## Minimum direct gaps in a set of crystals of space group Cm

The table lists the minimum direct gaps of 14 crystals of space group Cm, calculated with PBE0 in VASP. All structures used here had first been relaxed with PBEsol. The mean atomic mass was not calculated with the method above. It follows from the chemical formula.

```
crystal      mean atomic mass (u)  minimum direct gap (eV)
Bi3SbTe3Se3                   137                    0.949
In7SbAs2P4                     86                    1.282
HfSeS                          97                    1.471
Al7SbAs2P4                     42                    2.045
RbGeI2Br                       98                    2.077
Ga7SbAs2P4                     63                    2.246
Al6SbAsP4                      40                    2.515
MgZnCd2Te4                    103                    2.579
Zn4TeS3                        61                    2.598
Al2AsP                         40                    3.138
YScGaN3                        41                    3.519
GaInB2N4                       33                    3.945
YScAl4N6                       27                    4.769
HfSiN2O                        50                    5.204
```

As a tendency, the mean atomic mass decreases as the minimum direct gap increases, so crystals with a larger minimum direct gap mostly show a lower mean atomic mass. The tendency does not hold for MgZnCd2Te4 and Al7SbAs2P4. Although the minimum direct gap of MgZnCd2Te4 is larger (2.579 eV against 2.045 eV), its mean atomic mass is higher (103 u against 42 u).